For 7 crystals of space group P-3m1 that contain nitrogen, the minimum direct gaps were computed with PBE in GPAW. The table shows them. The structures used here were relaxed beforehand with PBEsol. For completeness: the mean atomic mass is derived from the formula alone.

```
crystal,mean atomic mass (u),minimum direct gap (eV)
MgBe2N2,14.07,5.1
Sc2AlN3,26.49,1.9
Al2BN3,17.80,4.0
Sc2GaN3,33.61,2.0
Sc2InN3,41.13,2.1
Al2GaN3,27.62,4.1
AlIn2N3,49.77,1.2
```

Of the crystals in the table, MgBe2N2 has the largest minimum direct gap, 5.1 eV, and AlIn2N3 the smallest minimum direct gap, 1.2 eV. The mean atomic mass and the minimum direct gap mostly run opposite: where the mean atomic mass is higher, the minimum direct gap tends to be smaller. Compare Sc2InN3 with Sc2AlN3: mean atomic mass 41.13 u against 26.49 u, minimum direct gap 2.1 eV against 1.9 eV. The mean atomic mass of Sc2InN3 is higher, and still its minimum direct gap is larger. For the 3 crystals that contain scandium, the minimum direct gap averages 2.0 eV. The remaining crystals average 3.6 eV. Down one group, with the rest of the formula fixed, the minimum direct gap rises at each step: Sc2AlN3 1.9 eV, Sc2GaN3 2.0 eV, Sc2InN3 2.1 eV.